Volume per atom, formation energy and density of crystals of four elements

The table lists the volume per atom, formation energy and density of 14 crystals of four elements, calculated with rev-vdW-DF2 in VASP 6.6.1. The mean atomic mass is not a calculated result but follows from the formula.

| crystal | structure | volume per atom (Å³) | formation energy (eV/atom) | density (g/cm³) | mean atomic mass (u) |
|---|---|---|---|---|---|
| GaAgBr2Cl2 | C2/m | 24.60 | -0.882 | 4.593 | 68.1 |
| TiMo3Te3S5 | P3m1 | 20.43 | -0.743 | 5.953 | 73.2 |
| W3MoTe2Se6 | Pmm2 | 21.86 | -0.446 | 8.715 | 114.7 |
| W2Sn2TeSe7 | P3m1 | 23.66 | -0.167 | 7.519 | 107.1 |
| GaB3Sb2N2 | R3m | 13.91 | 0.291 | 5.576 | 46.7 |
| ZrGaIn7Se7 | P3m1 | 28.57 | -0.387 | 5.512 | 94.8 |
| YGe2SbTe5 | P3m1 | 30.28 | -0.465 | 6.057 | 110.4 |
| HfWMo2S8 | P-6m2 | 18.77 | -1.082 | 5.977 | 67.6 |
| TaSnTe3Se | P3m1 | 28.10 | -0.157 | 7.499 | 126.9 |
| ScInPBr | P4mm | 27.71 | -0.808 | 4.055 | 67.7 |
| AlGaSbN | R3m | 18.57 | -0.159 | 5.198 | 58.1 |
| TaNb2MoSe8 | Pmm2 | 21.66 | -0.798 | 6.991 | 91.2 |
| Mo2Sn2SeS7 | P3m1 | 20.54 | -0.497 | 4.936 | 61.1 |
| V2W2Te7Se | P3m1 | 24.64 | -0.220 | 8.096 | 120.1 |

Crystals with a higher density tend to have a higher mean atomic mass as well. Compare GaB3Sb2N2 and GaAgBr2Cl2: GaB3Sb2N2 has the higher density, 5.576 g/cm³ against 4.593 g/cm³, yet its mean atomic mass of 46.7 u is lower than the 68.1 u found for GaAgBr2Cl2.

For GaAgBr2Cl2 the heavier atoms are outweighed by a larger volume per atom, 24.60 Å³ against 13.91 Å³ for GaB3Sb2N2, so GaAgBr2Cl2 ends up the less dense of the two. In this set, the density is highest for W3MoTe2Se6 (8.715 g/cm³) and lowest for ScInPBr (4.055 g/cm³). With almost equal densities, 5.576 g/cm³ for GaB3Sb2N2 and 5.512 g/cm³ for ZrGaIn7Se7, the two still differ clearly in mean atomic mass: 46.7 u against 94.8 u.